Computed electron affinity and ionisation energy of films that contain germanium

We report the electron affinity and ionisation energy of 9 films that contain germanium. Each value was calculated with PBE, as implemented in VASP.

| crystal | crystal structure | film | electron affinity (eV) | ionisation energy (eV) |
|---|---|---|---|---|
| SiGe3(11-20) | P3m1 | 11.8 Å, H-capped | 3.550 | 4.434 |
| GeSe2(100) | Fdd2 | 6.9 Å | 4.220 | 5.361 |
| Si3GeSn2(11-20) | P3m1 | 6.3 Å, H-capped | 3.359 | 4.738 |
| ZnGeN2(11-20) | P3m1 | 4.8 Å | 5.154 | 5.612 |
| GeO2(001) | P4_2/mnm | 8.7 Å | 6.586 | 7.050 |
| SiGeO4(001) | P2_1 | 14.3 Å | 5.494 | 8.060 |
| Li2WGeO6(11-20) | R-3 | 10.1 Å | 4.412 | 6.560 |
| SiGe(100) | Pmma | 5.9 Å, H-capped | 3.186 | 4.760 |
| Ge3N4(0001) | P6_3/m | 4.7 Å | 5.774 | 6.110 |

The electron affinity is largest for GeO2(001) (6.586 eV) and smallest for SiGe(100) (3.186 eV). Crystals with a higher ionisation energy tend to have a larger electron affinity as well. The trend does not hold for SiGe(100) and SiGe3(11-20). Although the ionisation energy of SiGe(100) is higher (4.760 eV compared with 4.434 eV), its electron affinity is smaller, at 3.186 eV against 3.550 eV. Crystals that contain silicon, 4 in number, have a mean electron affinity of 3.897 eV, whereas the others have one of 5.229 eV.